# Single layers: calculated electron affinity, ionisation energy and band gap

The table below collects the electron affinity, ionisation energy and band gap of 8 single layers, all of which were calculated at the LAK level with VASP 6.6.1. The geometries entering these calculations stem from an earlier relaxation with PBEsol.

```json
[
  {"crystal": "MnBiSbTe4", "electron affinity (eV)": 3.724, "ionisation energy (eV)": 4.487, "band gap (eV)": 0.76},
  {"crystal": "Sb2Te3", "electron affinity (eV)": 3.806, "ionisation energy (eV)": 4.754, "band gap (eV)": 0.95},
  {"crystal": "Sb2S3", "electron affinity (eV)": 3.836, "ionisation energy (eV)": 5.466, "band gap (eV)": 1.63},
  {"crystal": "Sb2Se3", "electron affinity (eV)": 3.992, "ionisation energy (eV)": 5.194, "band gap (eV)": 1.20},
  {"crystal": "NaAgBi2Cl8", "electron affinity (eV)": 4.413, "ionisation energy (eV)": 6.521, "band gap (eV)": 2.11},
  {"crystal": "WO2", "electron affinity (eV)": 4.905, "ionisation energy (eV)": 6.619, "band gap (eV)": 1.71},
  {"crystal": "HfSn3S8", "electron affinity (eV)": 5.596, "ionisation energy (eV)": 7.248, "band gap (eV)": 1.65},
  {"crystal": "ZrTiSn2S8", "electron affinity (eV)": 5.652, "ionisation energy (eV)": 7.045, "band gap (eV)": 1.39}
]
```

The band gap spans the range from 0.76 eV for MnBiSbTe4 to 2.11 eV for NaAgBi2Cl8. In most of these crystals a larger band gap is matched by a higher ionisation energy, although this holds as a tendency rather than a rule. One departure from the trend concerns NaAgBi2Cl8 and HfSn3S8. Although the band gap of NaAgBi2Cl8 is larger, at 2.11 eV compared with 1.65 eV, its ionisation energy is lower, 6.521 eV against 7.248 eV.